In this example, MACE 0.3.16 and MACE-MPA-0 were used to calculate the mean nearest-neighbour distance, density and formation energy for 10 crystals of space group Pmm2, and the results are collected in the table below. Only the mean atomic mass is not calculated here. It is simply derived from the formula of each crystal.

```
crystal    mean nearest-neighbour distance (Å)  density (g/cm³)  formation energy (eV/atom)  mean atomic mass (u)
Co3Ir                                   2.5246            12.81                      0.0157                 92.25
PdPtS2                                  2.3393             7.91                     -0.4321                 91.41
SiGe7                                   2.4428             4.84                      0.0036                 67.06
ZrSiGe2                                 2.5339             5.55                      0.1784                 66.14
Hf3SiO8                                 1.9021             8.75                     -3.2809                 57.63
AlIn5N6                                 2.0885             6.29                     -0.1686                 57.09
Mg2CdAsP                                2.6762             4.22                     -0.3628                 53.38
KZr2BiO6                                2.1778             5.79                     -2.7160                 52.65
Ba2ScNbO6                               2.1756             5.76                     -3.1710                 50.85
LiAgSiO3                                1.7904             3.98                     -1.9545                 31.82
```

The highest formation energy belongs to ZrSiGe2, at 0.1784 eV/atom. At the other end sits Hf3SiO8, whose formation energy of -3.2809 eV/atom is the lowest in the table. One trend stands out: when the mean nearest-neighbour distance is larger, the formation energy is in most cases higher too.

Exceptions do occur, such as PdPtS2 compared with AlIn5N6. With 2.3393 Å against 2.0885 Å, PdPtS2 has the larger mean nearest-neighbour distance, but its formation energy (-0.4321 eV/atom) is lower than that of AlIn5N6 (-0.1686 eV/atom). Another counterexample comes from Mg2CdAsP and Co3Ir. If you look at the mean nearest-neighbour distance, Mg2CdAsP has the larger value (2.6762 Å against 2.5246 Å). Now look at the formation energy. Here Mg2CdAsP has -0.3628 eV/atom and Co3Ir has 0.0157 eV/atom, so the formation energy of Mg2CdAsP is lower than that of Co3Ir. Of the crystals listed, 4 contain oxygen. Their mean formation energy is -2.7806 eV/atom, while the others have a mean of -0.1276 eV/atom.